Results for crystals of space group P4/mmm that contain molybdenum: Poisson's ratio, elastic constant C33 and shear modulus

For 11 crystals of space group P4/mmm that contain molybdenum, the Poisson's ratio, elastic constant C33 and shear modulus were calculated with PET-OMat-S, using UPET, and are collected in the table below.

| crystal | Poisson's ratio | C33 (GPa) | shear modulus (GPa) |
|---|---|---|---|
| TiMoCN | 0.3109 | 617 | 123.0 |
| K2TiMoO6 | 0.2160 | 245 | 104.8 |
| K2HfMoO6 | 0.2239 | 282 | 99.1 |
| K2ZrMoO6 | 0.2289 | 254 | 92.4 |
| Ti2CrAl12Mo | 0.2037 | 228 | 80.7 |
| Ti2Al12WMo | 0.2288 | 245 | 79.1 |
| Ti3Nb2MoN6 | 0.3816 | 533 | 71.1 |
| Ta3NbMo4 | 0.3781 | 345 | 58.3 |
| Ti3Rh2Mo | 0.3663 | 320 | 52.2 |
| TiAl5WMo | 0.3370 | 214 | 49.6 |
| Mo2SiN | 0.4025 | 421 | 43.8 |

- Of the crystals in the table, Mo2SiN has the highest Poisson's ratio (0.4025) and Ti2CrAl12Mo has the lowest Poisson's ratio (0.2037).
- Crystals with a higher shear modulus tend to have a lower Poisson's ratio, though not without exception.
- Compare TiMoCN with Ti2CrAl12Mo: the shear modulus is higher for TiMoCN (123.0 GPa) than for Ti2CrAl12Mo (80.7 GPa), while the Poisson's ratio of TiMoCN (0.3109) is higher than that of Ti2CrAl12Mo (0.2037). This is an exception to the tendency.
- If we take only the 3 crystals that contain potassium, the mean Poisson's ratio is 0.2229. The crystals outside this group give a mean of 0.3261.
- Along the series K2TiMoO6 0.2160, K2ZrMoO6 0.2289, K2HfMoO6 0.2239, where one element moves down its group, the Poisson's ratio does not change in one direction throughout.

Some of these crystals exist only on paper, and calculations like these do not show which of them can be made.